The following maximum atomic spin moments of 11 crystals of space group P3m1 come from calculations I ran in GPAW with LDA. I took the structures from an earlier relaxation at the PBE+D3(BJ) level. The mean atomic mass is not a calculated result but follows directly from the formula.

```
crystal    max. spin moment of an atom (μB)  mean atomic mass (u)
Zr3VSe7S                              1.187                 75.79
ZrHfVTe6                              1.175                120.70
ZrHfVSe6                              1.122                 88.28
ZrHfVS6                               1.024                 57.00
TiVSe2S2                              0.624                 53.48
V2SeS3                                0.503                 46.17
VMoSe3S                               0.391                 69.31
VW3Se8                                0.335                102.85
TiReSeS3                              0.001                 68.20
TiPt3Se7S                             0.000                101.50
TaReTeSe3                             0.000                121.95
```

In this set, knowing the mean atomic mass of a crystal tells little about its maximum atomic spin moment.